Defect formation energy and outward shift of the neighbours of point defects in crystals that contain barium

So what's in the table: 11 point defects in crystals that contain barium, with defect formation energy and outward shift of the neighbours for each, worked out using PBE in VASP 6.6.1.

| crystal | crystal structure | defect | defect formation energy (eV) | mean outward shift of neighbours (Å) |
|---|---|---|---|---|
| Ba2TiPbO6 | Fm-3m | O vacancy, cell of 29 atoms | 2.11 | -0.15 |
| BaSr2Ti2SnO9 | P3m1 | Ti-on-Sr antisite (site 1 of 2), cell of 30 atoms | 2.74 | -0.01 |
| Ba2TaFeO6 | P4/mmm | Ba vacancy, cell of 29 atoms | 6.35 | 0.02 |
| Ba2ZrNbO6 | Fm-3m | O vacancy, cell of 29 atoms | 6.32 | 0.04 |
| BaHfAl4 | R3m | Hf vacancy, +1% biaxial strain in the (111) plane, cell of 23 atoms | -0.13 | 0.05 |
| Ba2MnMoO6 | Fm-3m | Ba vacancy, cell of 29 atoms | 4.92 | 0.05 |
| BaPt2S3 | P4_12_12 | Pt vacancy, cell of 23 atoms | 2.37 | 0.09 |
| BaSrCd4As4 | P-3m1 | Cd-on-As antisite (4-fold site), cell of 30 atoms | 2.40 | 0.09 |
| Ba3Na2SrLi2H12 | P-4m2 | Ba-on-Na antisite, cell of 40 atoms | 2.31 | 0.10 |
| BaTiO3 | P4mm | O vacancy (next to 2 Ti), cell of 29 atoms | 5.40 | 0.11 |
| BaSrTi2O6 | P4/mmm | Ti vacancy, cell of 29 atoms | 14.12 | 0.14 |

If you try to line up defect formation energy against outward shift of the neighbours here, no pattern really shows up. The Ti vacancy in BaSrTi2O6 has the largest outward shift of the neighbours here, 0.14 Å. At the other end is the O vacancy in Ba2TiPbO6, with -0.15 Å.

These are neutral defects, and any atom added or removed is exchanged with its pure element.